### Calculated effective electron mass and minimum direct gap for crystals of three elements

We calculated the effective electron mass and minimum direct gap for 19 crystals of three elements, using BLYP in SIESTA, and collected the results in the table that follows. Before any of this, the structures had been relaxed with a different method, r2SCAN. Unlike the other columns, the mean atomic mass follows from the formula alone.

| crystal | mean atomic mass (u) | electron mass (mₑ) | minimum direct gap (eV) |
|---|---|---|---|
| Ca2SnO4 (Pbam) | 37.55 | 0.383 | 2.942 |
| Al5InN6 (P4/mmm) | 27.81 | 0.465 | 3.488 |
| Al5GaN6 (P4/mmm) | 24.06 | 0.561 | 3.249 |
| HfPbO3 (cubic perovskite) | 86.74 | 0.283 | 2.579 |
| PbZrO3 (cubic perovskite) | 69.28 | 0.285 | 2.540 |
| Ga3In2N5 (R3m) | 50.88 | 0.068 | 0.347 |
| Ca2HfO4 (Pbam) | 46.09 | 0.704 | 3.928 |
| SiGeO4 (P-3m1) | 27.45 | 0.517 | 3.708 |
| Ca2PbO4 (Pbam) | 50.19 | 0.387 | 1.800 |
| SiCO4 (P-3m1) | 17.35 | 0.456 | 1.877 |
| Ba2Bi2O5 (P2_1/c) | 85.85 | 0.580 | 2.088 |
| BaSr2Cl6 (P-6) | 58.36 | 0.599 | 4.750 |
| Ca2GeO4 (Pbam) | 30.97 | 0.402 | 3.018 |
| TiSiO4 (P-3m1) | 23.32 | 1.215 | 3.264 |
| Mg2Zn3O5 (Imm2) | 32.47 | 0.263 | 1.901 |
| SnSiO4 (P-3m1) | 35.13 | 0.441 | 1.611 |
| SnPbO3 (cubic perovskite) | 74.78 | 0.227 | 2.111 |
| B2SbAs (R3m) | 54.58 | 0.307 | 1.593 |
| YAl5N6 (P4/mmm) | 25.65 | 0.184 | 0.677 |

Of all the crystals here, the effective electron mass is largest for TiSiO4 (1.215 mₑ) and smallest for Ga3In2N5 (0.068 mₑ). Looking across the table, a larger effective electron mass tends to come with a larger minimum direct gap. Compare SnSiO4 with HfPbO3. The effective electron mass is larger for SnSiO4 (0.441 mₑ against 0.283 mₑ), but the minimum direct gap of SnSiO4 is smaller (1.611 eV against 2.579 eV). If you split the table, the 4 crystals that contain silicon come to a mean effective electron mass of 0.657 mₑ, and the rest to 0.380 mₑ. The series Ca2GeO4 0.402 mₑ, Ca2SnO4 0.383 mₑ, Ca2PbO4 0.387 mₑ swaps a single element for the next one down its group, yet the effective electron mass follows no steady direction.